## Table of mean nearest-neighbour distance, work function, density of states near the Fermi level and net spin moment per atom for films that contain iridium

Listed are 14 films that contain iridium. For each, mean nearest-neighbour distance, work function, density of states near the Fermi level and net spin moment per atom were calculated with PBEsol, using VASP 6.6.1.

```
crystal          crystal structure                     film  mean nearest-neighbour distance (Å)  work function (eV)  DOS within 0.2 eV of the Fermi level (states/eV per atom)  net moment per atom (μB)
TiAlCuIr(110)                    –   8 Å, Ti at the surface                                 2.53               4.251                                                      0.619                     0.032
V2RhIr(110)                      –   8 Å, Rh at the surface                                 2.55               4.690                                                      1.237                     0.049
Cs2IrCl6(111)                Fm-3m                    5.8 Å                                 2.59               5.578                                                      0.790                     0.111
Al2FeIr(110)               Heusler                    8.3 Å                                 2.51               4.875                                                      0.914                     0.313
CdCoIrSi(110)                 P4mm                    4.0 Å                                 2.40               4.712                                                      1.166                     0.361
CoNi2Cu2Ir(100)                  –  12 Å, Ir at the surface                                 2.43               5.733                                                      1.029                     0.429
AlCoCuIr(110)                    –   8 Å, Co at the surface                                 2.47               5.035                                                      1.020                     0.491
CoIr2(100)                    Immm                    6.7 Å                                 2.52               4.737                                                      1.361                     0.572
CoIrRu(0001)                     –  13 Å, Co at the surface                                 2.57               4.921                                                      1.281                     0.597
CoAgIr(100)                   Imm2                    4.0 Å                                 2.48               4.385                                                      1.584                     0.882
FeIrRu(0001)                     –  13 Å, Fe at the surface                                 2.60               4.674                                                      1.231                     0.918
CoIr(001)                     C2/m                    4.3 Å                                 2.43               5.382                                                      1.431                     1.185
Co3Pd2Ir(100)                    –   8 Å, Ir at the surface                                 2.43               4.761                                                      1.261                     1.229
Co5Ir(010)                    Cmmm                   15.8 Å                                 2.46               4.734                                                      1.520                     1.400
```

The largest net spin moment per atom in the table is that of Co5Ir(010) (1.400 μB), the smallest that of TiAlCuIr(110) (0.032 μB). Crystals with a higher density of states near the Fermi level tend to have a larger net spin moment per atom. The tendency does not hold for V2RhIr(110) compared with AlCoCuIr(110). Although V2RhIr(110) has the higher density of states near the Fermi level (1.237 states/eV per atom, against 1.020 states/eV per atom for AlCoCuIr(110)), its net spin moment per atom of 0.049 μB is smaller than the 0.491 μB of AlCoCuIr(110). Another case: CoIr2(100) has a higher density of states near the Fermi level than FeIrRu(0001) (1.361 states/eV per atom vs. 1.231 states/eV per atom), while the net spin moment per atom of CoIr2(100) (0.572 μB) is smaller than that of FeIrRu(0001) (0.918 μB). The 9 crystals that contain cobalt have a mean net spin moment per atom of 0.794 μB. For the others, the mean is 0.285 μB. With density of states near the Fermi level values of 1.237 states/eV per atom and 1.231 states/eV per atom, V2RhIr(110) and FeIrRu(0001) are close in density of states near the Fermi level. Their net spin moment per atom differs clearly: 0.049 μB against 0.918 μB.